All values below are calculated results, not measurements: defect formation energy and maximum shift of a host atom of 10 copper interstitials, obtained with MACE-MPA-0 using MACE.

| crystal | crystal structure | defect | defect formation energy (eV) | max. shift of a host atom (Å) |
|---|---|---|---|---|
| AlGa5N6 | P3m1 | Cu interstitial, cell of 49 atoms | 4.35 | 0.1 |
| Ge3N4 | P6_3/m | Cu interstitial, cell of 29 atoms | 2.14 | 0.4 |
| ThCu2Si2 | I4/mmm | Cu interstitial, cell of 26 atoms | 3.36 | 0.4 |
| SnSe | rock salt | Cu interstitial, cell of 33 atoms | 0.82 | 0.2 |
| Zn2SiO4 | I-42d | Cu interstitial, cell of 29 atoms | 3.04 | 1.3 |
| Si5Ge2 | Imm2 | Cu interstitial, cell of 29 atoms | 1.16 | 0.1 |
| Zn4SiSnO8 | I-4 | Cu interstitial, cell of 29 atoms | 2.08 | 1.5 |
| NaCl | rock salt | Cu interstitial, cell of 33 atoms | 2.37 | 0.4 |
| Al2Ga2InN5 | R3m | Cu interstitial, cell of 31 atoms | 3.68 | 0.1 |
| Zr3HfO8 | Pmm2 | Cu interstitial, cell of 25 atoms | 4.39 | 0.4 |

Knowing the defect formation energy of a crystal here tells you little about its maximum shift of a host atom. The defect formation energy of the Cu interstitial in Zr3HfO8 is the highest in the set (4.39 eV), and that of the Cu interstitial in SnSe is the lowest (0.82 eV).

For the defects: neutral charge state, with the pure elements as the reservoir for exchanged atoms.